This table holds calculated density and density of states near the Fermi level for 9 crystals of three elements. I ran the calculations in VASP 6.6.1 at the r2SCAN+rVV10 level.

```
crystal,density (g/cm³),DOS within 0.2 eV of the Fermi level (states/eV per atom)
YbNi2Ge2 (I4/mmm),9.24,0.595
ZrWSi2 (Pmmm),8.66,0.524
PtReS4 (C2/m),7.71,0.474
TiNb3N4 (R-3m),7.65,0.439
NbMoN2 (Pmm2),8.55,0.394
LiPd2Sn (Heusler),9.12,0.376
TaNbN2 (P-3m1),11.63,0.260
BaTaO3 (cubic perovskite),8.92,0.233
YAuH4 (Cmmm),7.40,0.073
```

The density of states near the Fermi level and the density do not appear to be related in any clear way here. The density of states near the Fermi level ranges from 0.073 states/eV per atom for YAuH4 to 0.595 states/eV per atom for YbNi2Ge2.